For 12 crystals that contain silicon I calculated the densities of states near the Fermi level with r2SCAN, using VASP. The results are in the table. The structures were relaxed beforehand with PBEsol, not with the method used here. The mean atomic mass column comes straight from the formula, not from the calculations. I keep in mind that calculations like these say nothing about whether each crystal can be made, and some exist only on paper.

| crystal | structure | DOS within 0.2 eV of the Fermi level (states/eV per atom) | mean atomic mass (u) |
|---|---|---|---|
| SiSn | rock salt | 0.50 | 73.40 |
| ZrPd2Si2 | I4/mmm | 0.48 | 72.05 |
| Pd4SiGe | P-6m2 | 0.43 | 87.73 |
| HfCoNi2Si4 | Pm | 0.43 | 58.39 |
| VWMoSi6 | Fmm2 | 0.31 | 55.47 |
| NiPt3Si2Ge2 | Pm | 0.26 | 105.67 |
| CoPtIr2Si4 | Pm | 0.24 | 93.85 |
| MoSi3C4 | P3m1 | 0.23 | 28.53 |
| ZrSi | Pnma | 0.23 | 59.65 |
| Pd3IrSi3Ge | Pm | 0.21 | 83.55 |
| MoSiGe | I4mm | 0.09 | 65.55 |
| SiGe2Sn | R3m | 0.03 | 73.01 |

Set side by side, the densities of states near the Fermi level and mean atomic masses of these crystals show no clear pattern.